**Films with (010) faces: ionisation energy and minimum direct gap**

This table covers ionisation energy and minimum direct gap for 11 films with (010) faces. The numbers come from calculations. They were run in GPAW 26.7.0 with PBEsol. The structures came from an earlier relaxation. That relaxation used r2SCAN.

```
crystal           crystal structure              film  ionisation energy (eV)  minimum direct gap (eV)
TiO2(010)                      Pbca            13.8 Å                   7.757                    2.161
SiGeO4(010)                      Pc            14.2 Å                   7.668                    3.254
HfTiO4(010)                P2_12_12             5.1 Å                   6.737                    2.856
Ta2O5(010)                     Cmmm             6.5 Å                   5.665                    2.651
AlGaInP3(010)                    Cm             5.9 Å                   5.434                    0.776
BiSeI(010)                     Pnma             6.3 Å                   5.281                    1.366
ZnHg2Te3(010)                  Imm2             6.9 Å                   5.053                    1.013
Ga2In2SbAs3(010)                 Cm             6.3 Å                   4.866                    0.518
Ga4Sb3As(010)                    Cm             4.3 Å                   4.822                    1.490
Al2GaSb3(010)                  Imm2            13.1 Å                   4.606                    1.100
Si3Sn(010)                     Fmm2  19.3 Å, H-capped                   4.279                    0.447
```

Compare the minimum direct gap with the ionisation energy. Crystals with a larger minimum direct gap mostly have a higher ionisation energy too. This is a tendency, not a rule. Ga4Sb3As(010) and AlGaInP3(010) break this trend. Ga4Sb3As(010) has the larger minimum direct gap of the two, 1.490 eV against 0.776 eV. Yet its ionisation energy is lower: 4.822 eV against 5.434 eV. Consider the crystals that contain oxygen. There are 4 of them. On average their minimum direct gap is 2.731 eV, against 0.959 eV for the others.